The table below lists the band gap and mean nearest-neighbour distance of 17 films that contain phosphorus, all calculated with PBEsol in the unnamed code.

| crystal | crystal structure | film | band gap (eV) | mean nearest-neighbour distance (Å) |
|---|---|---|---|---|
| SrCaZn4P4(010) | C2/m | 6.0 Å | 0.76 | 2.4756 |
| ZrRuP(001) | Pnma | 14.6 Å | 0.00 | 2.4746 |
| NaMnP(100) | P4/nmm | 11.1 Å | 0.00 | 2.4678 |
| GaIn3P4(010) | Cm | 8.2 Å | 1.25 | 2.4338 |
| Ga2In3As3P2(11-20) | R3m | 4.1 Å | 1.60 | 2.4252 |
| AlGaAsP(010) | Cm | 5.9 Å | 0.29 | 2.3660 |
| Cd2SiSnP4(100) | I-4 | 11.5 Å | 0.87 | 2.3513 |
| AlP(110) | zinc blende | 13.6 Å | 0.94 | 2.3471 |
| GaP(110) | zinc blende | 21.1 Å | 0.95 | 2.3438 |
| Ga5AsP4(010) | Cm | 7.8 Å | 1.07 | 2.3414 |
| VP(10-10) | NiAs type | 13.4 Å | 0.00 | 2.3374 |
| AlGa4P5(11-20) | R3m | 7.7 Å | 1.15 | 2.3317 |
| MgNi2P(100) | Pnma | 12.8 Å | 0.00 | 2.3047 |
| Ni2AsP(11-20) | P-6m2 | 7.0 Å | 0.00 | 2.2464 |
| GaNi7P2(100) | I4/mmm | 7.2 Å | 0.00 | 2.2309 |
| FeP(100) | Pnma | 10.2 Å | 0.00 | 2.1990 |
| Ca2PN3(001) | Cmce | 11.2 Å | 2.65 | 1.8741 |

For these crystals, band gap and mean nearest-neighbour distance do not follow each other in any clear way. Of all entries, SrCaZn4P4(010) has the largest mean nearest-neighbour distance at 2.4756 Å, and Ca2PN3(001) has the smallest mean nearest-neighbour distance at 1.8741 Å.